# Maximum zone-centre phonon frequency without LO shift and density of crystals of space group P-3m1

Here we compare 18 crystals of space group P-3m1 by their maximum zone-centre phonon frequency without LO shift and density. Every value comes from a PBE calculation in VASP.

| crystal | max. phonon at Γ, no LO shift (cm⁻¹) | density (g/cm³) |
|---|---|---|
| Hg3SeS2 | 192 | 9.12 |
| Hg2PbSe2S | 168 | 8.80 |
| NaAu3Se2 | 234 | 7.63 |
| Ag2Sn3 | 121 | 7.52 |
| MgCd2O3 | 480 | 6.68 |
| In6Sb5P | 147 | 6.64 |
| MgPb2SeS2 | 242 | 6.50 |
| SrCd2As2 | 157 | 5.80 |
| Sn3Se2S | 193 | 5.63 |
| ScAlIn2O4 | 604 | 5.62 |
| Ga2O3 | 517 | 5.30 |
| MnCdS2 | 258 | 4.97 |
| Cs2ZrWCl6 | 266 | 4.27 |
| YScAl2O6 | 792 | 4.17 |
| Al3Co | 363 | 4.04 |
| CaBe2As2 | 458 | 3.87 |
| ScGa2InS6 | 341 | 3.80 |
| K3Cr2CuO8 | 948 | 3.20 |

Where the maximum zone-centre phonon frequency without LO shift is higher, the density tends to be lower. With a maximum zone-centre phonon frequency without LO shift of 480 cm⁻¹, MgCd2O3 outranks MnCdS2 at 258 cm⁻¹. Its density, however, comes out higher: 6.68 g/cm³ for MgCd2O3 against 4.97 g/cm³ for MnCdS2. Compare ScAlIn2O4 with ScGa2InS6 and the rule fails again. The maximum zone-centre phonon frequency without LO shift is higher for ScAlIn2O4, 604 cm⁻¹ rather than 341 cm⁻¹. The density, however, is higher for ScAlIn2O4: 5.62 g/cm³, where ScGa2InS6 has 3.80 g/cm³. Hg3SeS2 has the highest density in the table, 9.12 g/cm³, while K3Cr2CuO8 has the lowest, 3.20 g/cm³. Hg3SeS2 and Sn3Se2S have nearly the same maximum zone-centre phonon frequency without LO shift, 192 cm⁻¹ and 193 cm⁻¹, but clearly different densities, 9.12 g/cm³ and 5.63 g/cm³.

Some of these crystals exist only on paper, and calculations of this kind do not reveal which of them can be made.